## Change in volume per atom and distance to the site's neighbours of point defects in crystals that contain titanium

PET-OMat-S calculations in UPET supplied the change in volume per atom and distance to the site's neighbours of the 18 point defects in crystals that contain titanium in the following table.

\begin{tabular}{lrrrr}
\hline
crystal & crystal structure & defect & change in volume (\%) & mean distance to neighbours (Å) \\
\hline
Ti & hcp & 4.17\% Hf & 1.1 & 2.9505 \\
TiNbGe4 & F222 & 16.7\% Ta & 0.0 & 2.8155 \\
TiSi2 & Cmcm & 12.5\% Ga & 1.5 & 2.7920 \\
ZrTiSi2 & P2\_1/m & 12.5\% Zn, +1\% biaxial strain in the (100) plane & 0.9 & 2.7170 \\
TiMoSi2 & Pmn2\_1 & 25\% Zr & 2.7 & 2.6974 \\
TiSi & Pnma & Hf-doped, cell of 32 atoms & 1.0 & 2.6886 \\
TiPtSi & half-Heusler & 25\% Mn & -0.2 & 2.5790 \\
ZrTiCoSi2 & I-4m2 & 11.1\% Ta & 0.4 & 2.5752 \\
TiVO4 & Cmmm & 25\% Cl & 21.9 & 2.5077 \\
TiNbC2 & R-3m & P-doped, cell of 28 atoms & 3.4 & 2.3854 \\
ZrTiCN & R3m & 25\% Sn & 3.5 & 2.2729 \\
TiWC & P3m1 & Mg-doped, cell of 27 atoms & 0.4 & 2.2131 \\
Hf2Ti5N7 & C2/m & Sn-doped, cell of 28 atoms & 2.3 & 2.1980 \\
ZrTi2Cr2N5 & R3m & 6.67\% C & 0.5 & 2.1801 \\
Ti3N2O3 & Cm & 8.33\% Nb & 1.3 & 2.0563 \\
Ti2Si3C5 & P3m1 & Ta-doped, cell of 30 atoms & 0.6 & 2.0387 \\
TiNbPb2O6 & P4/mmm & 8.33\% N & 3.3 & 1.9743 \\
LiTiO2 & R-3m & Al-doped, cell of 28 atoms & -1.7 & 1.9416 \\
\hline
\end{tabular}

Ti with 4.17% Hf shows the largest distance to the site's neighbours in the table (2.9505 Å), Al-doped LiTiO2 the smallest (1.9416 Å). No clear relation between the change in volume per atom and the distance to the site's neighbours appears in this table.